The values of Poisson's ratio, maximum zone-centre phonon frequency without LO shift, mean nearest-neighbour distance and Debye temperature shown here for 13 crystals that contain zirconium were obtained from calculations with PET-OMat-S, run in UPET 0.3.1.

```
crystal       structure  Poisson's ratio  max. phonon at Γ, no LO shift (cm⁻¹)  mean nearest-neighbour distance (Å)  elastic Debye temperature (K)
ZrHfN2              R3m             0.32                                 508.4                                 2.12                          406.0
ZrTa3Si4           Pmmm             0.31                                 410.3                                 2.64                          350.4
SrZrAl8            C2/m             0.31                                 337.4                                 2.75                          361.4
ZrHfAl2Au2        P-62m             0.31                                 318.5                                 2.70                          292.0
ZrTa3Si3Ge           Pm             0.30                                 430.6                                 2.55                          359.7
ZrCuPb         P6_3/mmc             0.29                                 180.4                                 2.81                          263.7
ZrAgGe2          P4/nmm             0.28                                 204.7                                 2.79                          314.3
Zr2ZnInNi          Cmmm             0.28                                 246.4                                 2.64                          335.1
ZrHf3N2            Amm2             0.28                                 508.2                                 2.24                          383.3
Zr2NbCN2          P-3m1             0.25                                 583.7                                 2.28                          654.0
Zr4CN3           I4/mmm             0.24                                 549.2                                 2.30                          654.0
Zr2Ti2Si5Ge3         C2             0.21                                 357.9                                 2.63                          510.6
Zr3TaC4            R-3m             0.21                                 673.4                                 2.31                          645.4
```

Averaged over the 3 crystals that contain carbon, the Debye temperature is 651.1 K, while the remaining crystals average 357.6 K. As a rule, though not without exceptions, the Debye temperature is higher for crystals whose maximum zone-centre phonon frequency without LO shift is higher. The comparison of ZrTa3Si4 with SrZrAl8 runs against the tendency: the maximum zone-centre phonon frequency without LO shift of ZrTa3Si4 is higher (410.3 cm⁻¹ against 337.4 cm⁻¹), whereas its Debye temperature is lower (350.4 K against 361.4 K).